We calculated the density, lattice parameter c and volume per atom of 18 crystals of space group R3c that contain oxygen with PBE, using GPAW. The results are shown in the table below. The mean atomic mass is given for reference. It follows from the formula and is not something the calculations produce.

```
crystal,mean atomic mass (u),density (g/cm³),c (Å),volume per atom (Å³)
MgSiO3,20.1,3.829,12.61,8.7
AlGaO3,28.9,5.050,13.39,9.5
MgTiO3,24.0,3.798,13.90,10.5
TiFeO3,30.3,4.812,13.81,10.5
LiBiO3,52.8,7.233,14.41,12.1
MgZrO3,32.7,4.632,14.35,11.7
RuBiO3,71.6,9.653,12.75,12.3
YTiO3,37.0,5.034,14.05,12.2
ZrMnO3,38.8,5.250,14.57,12.3
HfCdO3,67.8,8.575,14.56,13.1
HfZnO3,58.4,8.120,14.50,11.9
ScInO3,41.6,5.508,14.60,12.5
YScO3,36.4,4.635,14.51,13.0
NbCuO3,40.9,5.963,14.40,11.4
ScAlO3,24.0,3.950,13.37,10.1
MgHfO3,50.2,7.119,14.35,11.7
TiVO3,29.4,4.632,14.41,10.5
TlNiO3,62.2,9.303,13.32,11.1
```

In this table, a larger lattice parameter c mostly comes with a larger volume per atom. We should read this as a tendency, since not every pair of crystals follows it. One exception is given by TiVO3 and RuBiO3, with values of lattice parameter c of 14.41 Å and 12.75 Å and values of volume per atom of 10.5 Å³ and 12.3 Å³. Here the crystal with the larger lattice parameter c, TiVO3, has the smaller volume per atom. The 3 crystals that contain hafnium have a mean lattice parameter c of 14.47 Å, while the rest have a mean of 13.90 Å.